## Table of substitution energy and distance to the site's neighbours for point defects in crystals that contain palladium

The table lists 11 point defects in crystals that contain palladium with their substitution energy and distance to the site's neighbours. Every value comes from my PET-MAD-S 1.6 calculations in UPET.

| crystal | crystal structure | defect | substitution energy (eV) | mean distance to neighbours (Å) |
|---|---|---|---|---|
| AuPdSn8 | C222 | Bi-doped, cell of 30 atoms | 0.2 | 3.0531 |
| PdPtSi2 | Pmn2_1 | Ge-doped, cell of 32 atoms | 0.3 | 2.6386 |
| PdSb | NiAs type | Zn-doped, cell of 32 atoms | 0.8 | 2.7926 |
| BaZnPdSb2 | P4/nmm | P-doped, cell of 30 atoms | 0.3 | 2.5167 |
| Li4In2CdPd | R3m | Mg-doped, cell of 32 atoms | 0.3 | 3.0784 |
| AuPd | R-3m | Pt-doped, +0.8% biaxial strain in the (0001) plane, cell of 32 atoms | 0.2 | 2.8353 |
| LaYZn5Pd5 | P3m1 | Ga-doped, cell of 36 atoms | −0.2 | 2.6797 |
| PdTeSe | P3m1 | I-doped, cell of 27 atoms | 0.3 | 2.7687 |
| BaPd2As2 | I4/mmm | Sr-doped, cell of 25 atoms | 0.0 | 3.4720 |
| AlPd | CsCl type | Pb-doped, cell of 32 atoms | 2.5 | 2.7947 |
| PdPt | R-3m | Zn-doped, cell of 32 atoms | −1.6 | 2.7401 |

Pb-doped AlPd comes out on top in substitution energy at 2.5 eV, while Zn-doped PdPt sits at the bottom with −1.6 eV. I looked for a trend between distance to the site's neighbours and substitution energy, but the values look scattered. Zn-doped PdSb and Pb-doped AlPd have nearly the same distance to the site's neighbours (2.7926 Å and 2.7947 Å), but their substitution energies differ clearly: 0.8 eV and 2.5 eV.

I treated the defects as neutral and took the pure elements as the source and sink of exchanged atoms.